## Table of transverse speed of sound, shear modulus and lattice parameter a for a set of crystals with the rock-salt structure

The following table gives calculated values for 9 crystals with the rock-salt structure. The transverse speed of sound, shear modulus and lattice parameter a were computed with PET-MAD-S 1.6, and all runs were performed with UPET 0.3.1.

<table>
<tr><th>crystal</th><th>transverse speed of sound (km/s)</th><th>shear modulus (GPa)</th><th>a (Å)</th></tr>
<tr><td>PbTe</td><td>1.6</td><td>20.1</td><td>6.5513</td></tr>
<tr><td>CdSe</td><td>2.1</td><td>30.3</td><td>5.6815</td></tr>
<tr><td>LaSb</td><td>2.2</td><td>29.9</td><td>6.5480</td></tr>
<tr><td>GeSe</td><td>2.6</td><td>37.2</td><td>5.6383</td></tr>
<tr><td>GeS</td><td>2.9</td><td>36.3</td><td>5.4187</td></tr>
<tr><td>YS</td><td>3.0</td><td>41.7</td><td>5.5336</td></tr>
<tr><td>ZnO</td><td>3.3</td><td>75.5</td><td>4.2633</td></tr>
<tr><td>VN</td><td>4.2</td><td>108.6</td><td>4.1052</td></tr>
<tr><td>TiN</td><td>5.3</td><td>153.3</td><td>4.2414</td></tr>
</table>

At the upper end of the range, TiN reaches a transverse speed of sound of 5.3 km/s. At the lower end stands PbTe, with 1.6 km/s. Where the transverse speed of sound is higher, the shear modulus is usually higher too. One departure from the trend concerns LaSb and CdSe. With a transverse speed of sound of 2.2 km/s, LaSb lies above CdSe at 2.1 km/s, but its shear modulus, 29.9 GPa, is lower than that of CdSe, 30.3 GPa.